We calculated the ionisation energy, minimum direct gap and electron affinity of 8 films that contain selenium with PBE, using SIESTA, and collected the results in the table below. The crystal structures used here had been relaxed beforehand with PBEsol.

| crystal | crystal structure | film | ionisation energy (eV) | minimum direct gap (eV) | electron affinity (eV) |
|---|---|---|---|---|---|
| PdTeSe(11-20) | P3m1 | 3.9 Å | 4.3 | 0.551 | 4.071 |
| Pb3Te2Se(001) | Immm | 13.4 Å | 4.5 | 0.563 | 4.068 |
| SnSe(110) | rock salt | 8.4 Å | 4.5 | 0.757 | 3.790 |
| Ge4Te2SeS(010) | Cm | 10.0 Å | 4.7 | 0.799 | 3.996 |
| Cd2Pb3Te4Se(11-20) | R-3m | 4.4 Å | 4.8 | 1.193 | 3.629 |
| Zn2HgTe2Se(11-20) | P3m1 | 8.6 Å | 5.1 | 1.607 | 3.523 |
| Zn5TeSe2S2(11-20) | R3m | 6.0 Å | 5.5 | 2.503 | 3.096 |
| Be3HgSe2S2(11-20) | R3m | 3.6 Å | 6.3 | 2.954 | 3.327 |

The minimum direct gap is largest for Be3HgSe2S2(11-20) (2.954 eV) and smallest for PdTeSe(11-20) (0.551 eV). The ionisation energy and the minimum direct gap mostly move together here. A crystal with a higher ionisation energy usually also has a larger minimum direct gap. The mean minimum direct gap is 2.085 eV for the group of 3 crystals that contain sulfur, against 0.934 eV outside that group.